Below are 13 crystals that contain selenium with their density and mean nearest-neighbour distance. The values come from PBEsol calculations in VASP. The mean atomic mass is not a calculated result. It follows from the formula.

```
crystal     structure  density (g/cm³)  mean atomic mass (u)  mean nearest-neighbour distance (Å)
Zn2PbSe2S       P-3m1            7.161                    88                               2.6781
Cd6Te3Se2S       C2/m            7.105                   104                               2.8253
GeSb2Se4        I-4m2            5.898                    90                               2.7918
InCuSe2           R3m            5.811                    84                               2.4504
Cu2ZnSnSe4        I-4            5.730                    78                               2.4212
Cd3TeSe2       Cmc2_1            5.723                   104                               2.6682
Sr2FeMoSe6      Fm-3m            5.609                    80                               2.6377
ZrSe2            Pbcn            5.574                    83                               2.6225
Cd4SeS3          Pmm2            5.062                    78                               2.5387
MgZnSn2Se4         Pm            5.022                    80                               2.5736
Na3LuCdSe4      P-43m            4.429                    75                               2.7205
Mg3ZnSe2S2     P4/mmm            4.068                    45                               2.6329
Cs2TeSeO8       I-4m2            4.004                    50                               1.9732
```

Crystals with a higher mean atomic mass mostly have a higher density as well. The tendency does not hold for ZrSe2 and Cu2ZnSnSe4. Although ZrSe2 has the higher mean atomic mass of the two (83 u, 78 u), its density of 5.574 g/cm³ is lower than the 5.730 g/cm³ of Cu2ZnSnSe4. At 7.161 g/cm³, the density of Zn2PbSe2S is the highest in the table. That of Cs2TeSeO8, 4.004 g/cm³, is the lowest.